A table of elastic constant C33 and elastic constant C13 for crystals that contain molybdenum

This table gathers 18 crystals that contain molybdenum and gives the elastic constant C33 and elastic constant C13 of each, as MACE-MPA-0 predicts them in MACE 0.3.16.

| crystal | C33 (GPa) | C13 (GPa) |
|---|---|---|
| TiCo3Ir3Mo (P-4m2) | 401.54 | 199 |
| MnMoN (I-4m2) | 209.96 | 60 |
| Ba2TiMoS6 (P-3m1) | 96.16 | 20 |
| ZrMoSiN (R3m) | 80.58 | 87 |
| CrMo3N4 (P-3m1) | 772.11 | 277 |
| MoSiC2 (R3m) | 297.20 | 113 |
| Al5Mo3 (P4/mmm) | 218.80 | 114 |
| RuMo3N4 (P-6m2) | 772.03 | 231 |
| TaCo3Ru3Mo (P4mm) | 375.33 | 200 |
| Cr7Mo6 (R-3m) | 321.30 | 139 |
| TaW2Mo (P4/mmm) | 533.47 | 223 |
| MoN (NiAs type) | 458.58 | 282 |
| Re2MoO9 (P4/mmm) | 546.29 | 34 |
| TaMoN2 (P-3m1) | 710.93 | 245 |
| Cu7Mo6 (R-3m) | 390.28 | 179 |
| NiIr2Mo2Si4 (P3m1) | 192.97 | 142 |
| MoAs (I4_1md) | 206.82 | 105 |
| VMoB2 (I4_1md) | 476.32 | 156 |

Where the elastic constant C13 is higher, the elastic constant C33 tends to be higher too. Compare NiIr2Mo2Si4 with Re2MoO9. The elastic constant C13 is higher for NiIr2Mo2Si4, 142 GPa against 34 GPa, and still the elastic constant C33 of NiIr2Mo2Si4 is lower: 192.97 GPa against 546.29 GPa. CrMo3N4 has the highest elastic constant C33 in the table, 772.11 GPa, while ZrMoSiN has the lowest, 80.58 GPa.